# Calculated minimum optical phonon frequency, shear modulus, bulk modulus and maximum zone-centre phonon frequency without LO shift of crystals of space group P6_3/mmc

The table lists the minimum optical phonon frequency, shear modulus, bulk modulus and maximum zone-centre phonon frequency without LO shift of 10 crystals of space group P6_3/mmc, calculated with MACE-MPA-0 in MACE 0.3.16.

| crystal | min. optical phonon at Γ (cm⁻¹) | shear modulus (GPa) | bulk modulus (GPa) | max. phonon at Γ, no LO shift (cm⁻¹) |
|---|---|---|---|---|
| VHI | -195.6 | 5.6 | 30 | 1985.7 |
| InPb2N | 10.1 | 10.5 | 35 | 172.3 |
| LuMg2 | 27.7 | 11.9 | 44 | 213.6 |
| GdCdHg | 26.1 | 30.6 | 56 | 136.1 |
| Ca3BAsO3 | 68.9 | 39.8 | 59 | 1246.3 |
| LiAgGe | 35.1 | 19.5 | 59 | 322.1 |
| ScP | 116.8 | 26.6 | 88 | 357.5 |
| KMgBO3 | 113.9 | 38.8 | 93 | 1112.3 |
| MgAgBO3 | -147.2 | 33.0 | 115 | 1143.5 |
| ZrAlNi2 | 112.7 | 70.2 | 151 | 330.6 |

In terms of bulk modulus, ZrAlNi2 comes top with 151 GPa and VHI bottom with 30 GPa. The shear modulus and the bulk modulus tend to go up and down together across the table. The tendency does not hold for MgAgBO3 and Ca3BAsO3. Although MgAgBO3 has a higher bulk modulus (115 GPa, against 59 GPa for Ca3BAsO3), its shear modulus of 33.0 GPa is lower than the 39.8 GPa of Ca3BAsO3. A negative value in this table denotes an imaginary frequency, which indicates that the structure is not stable in this form. Some of the crystals here exist only on paper, and calculations of this sort cannot show which of them can be made.